Calculated formation energy, elastic constant C13 and elastic constant C44 are given for 11 crystals that contain tantalum. The calculations were done with PBE in VASP 6.6.1.

| crystal | structure | formation energy (eV/atom) | C13 (GPa) | C44 (GPa) |
|---|---|---|---|---|
| TaB2 | P6/mmm | -0.642 | 201.0 | 211.3 |
| Ta2NbN3 | P-62c | -1.162 | 150.1 | 180.7 |
| TaCoRu2 | P4/mmm | -0.194 | 222.2 | 175.9 |
| TaNbN | P3m1 | -0.833 | 193.6 | 112.9 |
| TaAl | P4/mmm | -0.226 | 110.2 | 107.1 |
| TaAlPb2O6 | P4/mmm | -2.210 | 111.6 | 105.1 |
| TaRuC2 | P4/mmm | 0.142 | 147.2 | 76.3 |
| Ta2Ag | CdI2 type | 0.385 | 91.4 | 28.1 |
| TaNbAg2O6 | R3 | -1.941 | 100.6 | 26.5 |
| KTaAg2S4 | I-42m | -0.721 | 30.3 | 10.2 |
| LuTaO4 | I-4m2 | -3.271 | 120.0 | 4.4 |

Of all entries, the elastic constant C44 of TaB2 is highest (211.3 GPa). That of LuTaO4 is lowest (4.4 GPa). The elastic constant C13 and the elastic constant C44 tend to rise together. A higher elastic constant C13 is mostly found with a higher elastic constant C44.

One exception is LuTaO4 compared with Ta2Ag: LuTaO4 has the higher elastic constant C13 of the two (120.0 GPa against 91.4 GPa), yet its elastic constant C44 is lower (4.4 GPa against 28.1 GPa). If only the 3 crystals that contain silver are taken, the mean elastic constant C44 is 21.6 GPa. For the others, the mean is 121.7 GPa. The elastic constant C13 is almost equal for Ta2NbN3 (150.1 GPa) and TaRuC2 (147.2 GPa). The elastic constant C44, however, is 180.7 GPa for Ta2NbN3 and 76.3 GPa for TaRuC2.